Poisson's ratio and elastic constant C13 of crystals that contain sulfur

We used the unnamed code with r2SCAN+D3(BJ)-ATM to calculate the Poisson's ratio and elastic constant C13 of 12 crystals that contain sulfur, and the table summarizes what came out.

| crystal | Poisson's ratio | C13 (GPa) |
|---|---|---|
| WSeS (P-6m2) | 0.21 | 9.22 |
| HfTiS4 (P-3m1) | 0.21 | 7.84 |
| WMoSe2S2 (P-6m2) | 0.21 | 9.30 |
| ZrTiS4 (P-3m1) | 0.21 | 8.16 |
| MoSeS (P-6m2) | 0.22 | 9.60 |
| SnSeS (P3m1) | 0.24 | 10.40 |
| GeSeS (P3m1) | 0.24 | 9.66 |
| La3Te2S (I4/mmm) | 0.30 | 28.64 |
| Zn2SeS (P-4m2) | 0.31 | 60.32 |
| MgZnSeS (P3m1) | 0.34 | 41.66 |
| Mg2SeS (P-4m2) | 0.35 | 49.22 |
| MgCdSeS (P3m1) | 0.36 | 40.07 |

The Poisson's ratio tends to follow the elastic constant C13, being higher for most crystals whose elastic constant C13 is higher. A counterexample is Zn2SeS, whose elastic constant C13 (60.32 GPa) is higher than that of MgCdSeS (40.07 GPa) but whose Poisson's ratio (0.31) is lower than the value for MgCdSeS (0.36). Averaged over the 3 crystals that contain magnesium, the Poisson's ratio is 0.35, whereas the remaining crystals average 0.24.